## Results for films that contain arsenic: band gap, electron affinity and ionisation energy

We calculated the band gap, electron affinity and ionisation energy of 6 films that contain arsenic with r2SCAN+D3(BJ), using the unnamed code, and collect the values below. Structures used here come from earlier relaxations with PBEsol.

| crystal | crystal structure | film | band gap (eV) | electron affinity (eV) | ionisation energy (eV) |
|---|---|---|---|---|---|
| Ga3In2As5(11-20) | R3m | 8.2 Å | 1.3 | 3.87 | 5.19 |
| AlIn2Sb2As(100) | Imm2 | 4.4 Å | 1.5 | 3.67 | 5.19 |
| AlIn4As3P2(100) | I-4m2 | 6.3 Å | 0.6 | 4.64 | 5.25 |
| AlGa2In3As3P3(010) | Cm | 12.2 Å | 1.3 | 3.97 | 5.27 |
| AlGaIn2As3P(010) | Cm | 10.3 Å | 1.2 | 4.17 | 5.34 |
| Ga2In3As2P3(11-20) | R3m | 8.2 Å | 1.5 | 3.89 | 5.34 |

The band gap and the electron affinity tend to move in opposite directions. Where the band gap is larger, the electron affinity is mostly smaller. An exception appears between Ga2In3As2P3(11-20) (band gap 1.5 eV, electron affinity 3.89 eV) and Ga3In2As5(11-20) (band gap 1.3 eV, electron affinity 3.87 eV). The band gap is larger for Ga2In3As2P3(11-20), but its electron affinity is larger.